Crystals that contain copper and their volume per atom, density and formation energy

For 12 crystals that contain copper, we calculated the volume per atom, density and formation energy with PBEsol, running Quantum ESPRESSO. Here is what came out. We did not calculate the mean atomic mass. It is simply worked out from the formula.

| crystal | structure | volume per atom (Å³) | density (g/cm³) | formation energy (eV/atom) | mean atomic mass (u) |
|---|---|---|---|---|---|
| CuRu3 | P-6m2 | 13.0 | 11.69 | 0.1207 | 92 |
| Cu5Pt | P4/mmm | 12.0 | 11.86 | -0.0393 | 85 |
| In4Cu7Pd | P-3m1 | 14.7 | 9.54 | -0.0460 | 84 |
| Cu2Br3 | R-3c | 20.8 | 5.86 | -0.3724 | 73 |
| Co3Cu2Ru | Pmmm | 11.3 | 9.91 | 0.2272 | 67 |
| Cr2AlCuSe6 | R3 | 19.0 | 5.85 | -0.4465 | 67 |
| InCuO | Aem2 | 16.5 | 6.52 | -0.4366 | 65 |
| VCu3Se3S | R3m | 20.2 | 5.24 | -0.5071 | 64 |
| Cu4BrCl3 | P-43m | 19.3 | 4.74 | -0.3866 | 55 |
| AlInCu2W4O16 | C2 | 11.0 | 7.95 | -1.9788 | 53 |
| TiAlCu2 | Heusler | 13.2 | 6.36 | -0.3311 | 50 |
| CaZrCu2S4 | Pc | 17.1 | 4.69 | -1.2021 | 48 |

The volume per atom ranges from 11.0 Å³ for AlInCu2W4O16 up to 20.8 Å³ for Cu2Br3. Where the volume per atom is larger, the density is usually lower. Cu2Br3 and CaZrCu2S4 go against this. The volume per atom of Cu2Br3 is larger (20.8 Å³ versus 17.1 Å³), but its density, 5.86 g/cm³, is higher than the 4.69 g/cm³ of CaZrCu2S4. The higher density of Cu2Br3 comes entirely from the mass of its atoms. They average 73 u, against 48 u in CaZrCu2S4, which outweighs the larger volume per atom of Cu2Br3. The volume per atom barely separates CuRu3 from TiAlCu2, at 13.0 Å³ and 13.2 Å³, while the density does, at 11.69 g/cm³ and 6.36 g/cm³.